For 9 crystals of space group P-4m2 that contain tungsten, the density and volume per atom were calculated at the PBE level in VASP 6.6.1. The results are tabulated below. Volumes from PBE tended to be a little too large, so the densities came out slightly low.

```
crystal       density (g/cm³)  volume per atom (Å³)
TaW7                   18.313                  16.6
NaW7                   16.433                  16.5
W7Mo                   17.539                  16.4
ReW6Mo                 17.736                  16.2
TiAl2Co2W               8.308                  13.4
HfTi2WO8                6.434                  12.6
ZrW3O8                  8.826                  12.1
WSiC2                   8.195                  12.0
HfWSi4Sn2O16            6.081                  11.0
```

TaW7 came out with the largest volume per atom, 16.6 Å³. At the other end, HfWSi4Sn2O16 gave 11.0 Å³. As a rule, where the density was higher, the volume per atom was larger too. Against the tendency, ReW6Mo shows a higher density than NaW7 (17.736 g/cm³ vs. 16.433 g/cm³), while its volume per atom is smaller (16.2 Å³ vs. 16.5 Å³). For reference, density equals mean atomic mass over volume per atom. Taking the mass in u and the volume in Å³, a factor of 1.6605 converted the result to g/cm³. The 3 crystals that contain oxygen had a mean volume per atom of 11.9 Å³, the others one of 15.2 Å³.